# Table of volume per atom and bulk modulus for crystals that contain copper

For 9 crystals that contain copper, we calculated the volume per atom and bulk modulus with PET-OMat-S, using UPET. The results are collected in the table. The mean atomic mass follows from the formula of each crystal, so it is not a calculated result.

| crystal | volume per atom (Å³) | mean atomic mass (u) | bulk modulus (GPa) |
|---|---|---|---|
| TiCu4Mo (F-43m) | 13.32 | 66.3 | 153.1 |
| Al5NiCu2 (Pmm2) | 13.97 | 40.1 | 107.0 |
| Cu6HS2Cl (C2) | 14.37 | 48.2 | 81.7 |
| Y2MgNiCu (Cmmm) | 20.98 | 64.9 | 62.9 |
| Cd2CuAg3I8 (C2) | 38.78 | 116.2 | 11.6 |
| Fe5Co6CuPt2 (P4mm) | 12.07 | 77.6 | 181.8 |
| Ce4CdCu2Au (Pmmm) | 22.45 | 124.6 | 65.5 |
| CuAgSn2 (P-3m1) | 21.76 | 102.2 | 59.0 |
| CdCu3O4 (P3m1) | 12.81 | 45.9 | 116.0 |

- If you compare the volume per atom and the bulk modulus column, you will see that a larger volume per atom mostly goes with a lower bulk modulus.
- One exception is TiCu4Mo, whose volume per atom of 13.32 Å³ is larger than the 12.81 Å³ of CdCu3O4, whilst its bulk modulus, 153.1 GPa, is higher than 116.0 GPa.
- Of all crystals in the table, Fe5Co6CuPt2 has the highest bulk modulus (181.8 GPa), and Cd2CuAg3I8 has the lowest bulk modulus (11.6 GPa).

Keep in mind that these results do not show whether every crystal here can actually be made, and some are known only from calculations.